## Calculated band gap and effective electron mass of crystals that contain zirconium

For 15 crystals that contain zirconium, the band gap and effective electron mass have been calculated with PBEsol, using VASP 6.6.1. The results are collected in the table below. Before the present calculations, PBE had been used to relax the crystal structures. The mean atomic mass is given by the composition and is therefore independent of the calculations reported here.

| crystal | structure | band gap (eV) | electron mass (mₑ) | mean atomic mass (u) |
|---|---|---|---|---|
| Zr2TiSiO8 | I-4 | 3.0 | 2.38 | 32.20 |
| Zr3Si3N8 | C2 | 1.6 | 0.69 | 33.57 |
| La4Zr3HfO14 | R-3m | 3.9 | 0.95 | 55.99 |
| Zr4HfO10 | R-3m | 3.3 | 0.85 | 46.89 |
| Zr3Si2GeN8 | C2 | 1.6 | 0.70 | 36.75 |
| ZrTi2GeO8 | P2 | 2.6 | 1.04 | 32.30 |
| Zr3GeO8 | P-4m2 | 1.0 | 0.35 | 39.52 |
| Zr2As3PS12 | Pm | 0.9 | 0.82 | 45.72 |
| La2Zr2O7 | Fd-3m | 3.9 | 0.96 | 52.02 |
| Zr2Pb3O7 | I4/mmm | 2.0 | 0.41 | 76.34 |
| LaZrNO2 | Pmma | 1.3 | 0.51 | 55.23 |
| Zr3GeO8 | C222 | 3.6 | 1.57 | 39.52 |
| Zr2TiSi3O12 | P2 | 4.1 | 2.18 | 28.14 |
| Zr2SiPbO8 | I-4 | 1.9 | 0.81 | 45.48 |
| Sr2ZrPbO6 | P4/mbm | 1.1 | 0.32 | 56.97 |

The largest effective electron mass in the table belongs to Zr2TiSiO8 (2.38 mₑ), the smallest to Sr2ZrPbO6 (0.32 mₑ). Where the effective electron mass is larger, the band gap is usually larger too. This does not hold for Zr2As3PS12 and Zr2Pb3O7. The effective electron mass is 0.82 mₑ for Zr2As3PS12 and 0.41 mₑ for Zr2Pb3O7, while the band gap is 0.9 eV and 2.0 eV, so the band gap of Zr2As3PS12 is smaller. The 3 crystals that contain titanium have a mean effective electron mass of 1.87 mₑ, compared with 0.74 mₑ for the others.

As a rule, PBEsol yields band gaps that are smaller than measured ones.